Computed maximum zone-centre phonon frequency without LO shift, minimum optical phonon frequency and minimum direct gap for crystals of three elements

The table lists the maximum zone-centre phonon frequency without LO shift, minimum optical phonon frequency and minimum direct gap of 10 crystals of three elements, all calculated with RPBE in VASP.

| crystal | structure | max. phonon at Γ, no LO shift (cm⁻¹) | min. optical phonon at Γ (cm⁻¹) | minimum direct gap (eV) |
|---|---|---|---|---|
| MgSiN2 | P3m1 | 1015 | 208 | 1.378 |
| BaHCl | P4/nmm | 832 | 71 | 3.837 |
| VGaC2 | P6_3mc | 803 | 79 | 1.064 |
| TaGaC2 | P6_3mc | 775 | 67 | 1.359 |
| ScInN2 | R-3m | 552 | 119 | 2.154 |
| Sc2TeO2 | I4/mmm | 522 | 36 | 1.647 |
| Al2SbP | R3m | 398 | 77 | 0.353 |
| GaAlAs2 | P-4m2 | 352 | 88 | 0.803 |
| Mg3ZnS4 | Pm-3m | 286 | 22 | 0.419 |
| HgPbSe2 | P3m1 | 146 | 16 | 0.503 |

BaHCl has the largest minimum direct gap in the table, 3.837 eV, and Al2SbP the smallest, 0.353 eV. Crystals with a larger minimum direct gap tend to have a higher maximum zone-centre phonon frequency without LO shift as well. Sc2TeO2 and VGaC2 run against this trend: Sc2TeO2 has the larger minimum direct gap (1.647 eV against 1.064 eV), yet its maximum zone-centre phonon frequency without LO shift is lower, 522 cm⁻¹ against 803 cm⁻¹.